Results for films with (11-20) faces: work function and net spin moment per atom

Calculations with PBE in GPAW yield the work function and net spin moment per atom of 11 films with (11-20) faces, which the table collects.

| crystal | crystal structure | film | work function (eV) | net moment per atom (μB) |
|---|---|---|---|---|
| FeCo(11-20) | R-3m | 3.8 Å | 3.23 | 2.3 |
| Ti5Se2S3(11-20) | – | 8 Å, Se at the surface | 3.77 | 0.3 |
| Ta2VN3(11-20) | – | 9 Å, V at the surface | 4.03 | 0.3 |
| Ta5V2N7(11-20) | – | 10 Å, V at the surface | 4.04 | 0.2 |
| NaCrSe2(11-20) | R-3m | 3.8 Å | 4.06 | 0.8 |
| Mn2BiSb(11-20) | P-6m2 | 6.3 Å | 4.24 | 1.8 |
| CoAg(11-20) | R-3m | 6.8 Å | 4.29 | 0.9 |
| MnSb(11-20) | NiAs type | 8.2 Å | 4.33 | 1.6 |
| CoIr(11-20) | R-3m | 8.0 Å | 4.57 | 0.9 |
| Ni2H(11-20) | R-3m | 5.1 Å | 4.60 | 0.3 |
| NiPt(11-20) | R-3m | 5.4 Å | 4.99 | 0.6 |

In this table, the net spin moment per atom and the work function are not related in any clear way. Taking the 3 crystals that contain cobalt as a group, their mean net spin moment per atom is 1.4 μB, against 0.7 μB for all others.